**Density and volume per atom results for crystals of space group R-3 that contain oxygen**

Calculations with PET-OMat-S in UPET were carried out for 6 crystals of space group R-3 that contain oxygen. The table lists the resulting density and volume per atom. The mean atomic mass was not a result of the calculations. It followed from the chemical formula.

| crystal | density (g/cm³) | mean atomic mass (u) | volume per atom (Å³) |
|---|---|---|---|
| La2TeO6 | 6.1 | 56 | 15.164 |
| CaY2CrO6 | 4.6 | 37 | 13.102 |
| TiAlBi2O6 | 8.2 | 59 | 11.905 |
| Li2WGeO6 | 6.1 | 37 | 9.893 |
| AlGaO3 | 5.1 | 29 | 9.411 |
| Li8ZrO6 | 3.0 | 16 | 9.081 |

The upper end of the density range was 8.2 g/cm³, for TiAlBi2O6. The lower end was 3.0 g/cm³, for Li8ZrO6. As a rule, where the mean atomic mass was higher, the density was higher too.

The trend did not hold for CaY2CrO6 compared with AlGaO3. Although CaY2CrO6 had the higher mean atomic mass (37 u versus 29 u), its density (4.6 g/cm³) was lower than that of AlGaO3 (5.1 g/cm³). CaY2CrO6 was the less dense of the two even though its atoms were heavier. Each atom took up more room, 13.102 Å³ against 9.411 Å³ for AlGaO3, and since density is mean atomic mass over volume per atom, this accounted for the difference.